**Computed values for crystals that contain tin: band gap and effective hole mass**

The table covers 13 crystals that contain tin. Its columns give the band gap and effective hole mass, as calculated with LDA in VASP. All structures were first relaxed with PBEsol. The values were then calculated on these structures. The mean atomic mass is not a calculated result. It follows from the chemical formula.

```
crystal             band gap (eV)  hole mass (mₑ)  mean atomic mass (u)
Ge2SnTe2Se (P3m1)           0.332            0.11                 99.69
HfSnPb2O6 (P4/m)            2.271            0.52                 80.76
HfSnPb2O6 (I4mm)            2.329            0.66                 80.76
PtSnS4 (Imma)               0.580            0.62                 73.67
HfSnO4 (P2_1/m)             2.703            1.88                 60.20
Zr2HfSnO8 (Amm2)            2.905            1.51                 50.64
Li2CdSnS4 (Pmn2_1)          1.842            0.71                 46.66
ZnSnO3 (R32)                1.133            1.60                 46.42
MgZnSnO3 (P3m1)             0.776            3.29                 42.73
SiSnC2 (P6_3mc)             1.594            0.52                 42.70
Zn2GeSnO6 (R3)              1.434            2.37                 41.81
ZnSi2SnO7 (C2)              3.067            1.92                 32.02
SnC2O6 (C2)                 2.638            2.03                 26.53
```

The table shows a tendency. The larger the effective hole mass, the lower the mean atomic mass, in most cases. The tendency does not hold for HfSnO4 and SiSnC2. The effective hole mass of HfSnO4 is larger: 1.88 mₑ against 0.52 mₑ. But its mean atomic mass is higher: 60.20 u against 42.70 u.

MgZnSnO3 and ZnSi2SnO7 likewise depart from the pattern. Although MgZnSnO3 has a larger effective hole mass (3.29 mₑ versus 1.92 mₑ), its mean atomic mass is higher (42.73 u versus 32.02 u). Of the crystals in the table, MgZnSnO3 has the largest effective hole mass, at 3.29 mₑ. Ge2SnTe2Se has the smallest, at 0.11 mₑ. The table holds 4 crystals that contain zinc. The mean effective hole mass is 2.29 mₑ for these and 0.95 mₑ for the rest.